## Crystals of space group I4/mmm that contain oxygen: band gaps from calculations

What you see in the table are the band gaps of 9 crystals of space group I4/mmm that contain oxygen, calculated with PBE using FLEUR MaX-R8.1. Before any of this, the structures had already been relaxed with PBEsol. The column with the mean atomic mass needs no calculation at all. You can read it off the formula.

```
crystal   band gap (eV)  mean atomic mass (u)
La2PdO4             0.0                  64.0
Bi2SO2              0.8                  96.4
Sr2ZrO4             3.2                  47.2
Sr2TiO4             2.0                  41.0
Hf2TiP2O            0.0                  80.5
Sr2HfO4             3.8                  59.7
Na2HgO2             1.8                  55.7
Ce2BiO2             0.0                 104.2
Mg2ZnO3             2.4                  27.0
```

Going down a group gives a clean trend here: Sr2TiO4 2.0 eV, Sr2ZrO4 3.2 eV, Sr2HfO4 3.8 eV. The band gap goes up each time. As a rough pattern, crystals with a larger band gap tend to have a lower mean atomic mass, though not every pair follows it.

Sr2HfO4 and Sr2TiO4 go against the trend. Sr2HfO4 has the larger band gap of the two (3.8 eV versus 2.0 eV), but its mean atomic mass of 59.7 u is higher than the 41.0 u we get for Sr2TiO4. Group the crystals into those that contain strontium, 3 of them, and the others. The mean band gap is 3.0 eV for the first group and 0.8 eV for the second.

With PBE, calculated band gaps usually come out smaller than the measured values.